**Gold-doped crystals that contain selenium and their substitution energy, maximum gap near the Fermi level and distance to the site's neighbours**

For 7 gold-doped crystals that contain selenium, the substitution energy, maximum gap near the Fermi level and distance to the site's neighbours were obtained from r2SCAN calculations carried out with VASP 6.6.1, and the results are collected in the following table.

| crystal | crystal structure | defect | substitution energy (eV) | max. gap near the Fermi level (eV) | mean distance to neighbours (Å) |
|---|---|---|---|---|---|
| ZnCd3Se4 | P-43m | Au-doped, cell of 32 atoms | 2.58 | 0.8 | 2.587 |
| Bi2SeO2 | I4/mmm | Au-doped, cell of 25 atoms | 2.15 | 0.9 | 2.549 |
| Al2CdSe4 | I-4 | Au-doped, cell of 35 atoms | 2.34 | 1.7 | 2.584 |
| ZnCu2SiSe4 | I-4 | Au-doped, cell of 32 atoms | 1.93 | 1.0 | 2.553 |
| Cd6Se5S | R3 | Au-doped, cell of 24 atoms | 2.45 | 0.6 | 2.582 |
| CdSe | zinc blende | Au-doped, cell of 32 atoms | 2.47 | 0.7 | 2.588 |
| Zn2Cd4Se5S | P3m1 | Au-doped, cell of 36 atoms | 2.47 | 0.8 | 2.609 |

The distance to the site's neighbours is largest for Au-doped Zn2Cd4Se5S, with 2.609 Å, and smallest for Au-doped Bi2SeO2, with 2.549 Å. As a rule, those crystals whose distance to the site's neighbours is larger also have a substitution energy that is higher. Not every pair follows the trend. Au-doped Zn2Cd4Se5S, whose distance to the site's neighbours is larger than that of Au-doped ZnCd3Se4 (2.609 Å versus 2.587 Å), has a substitution energy of 2.47 eV, which is lower than the 2.58 eV found for Au-doped ZnCd3Se4. Defect energies are for neutral defects, with atoms exchanged with the pure elements.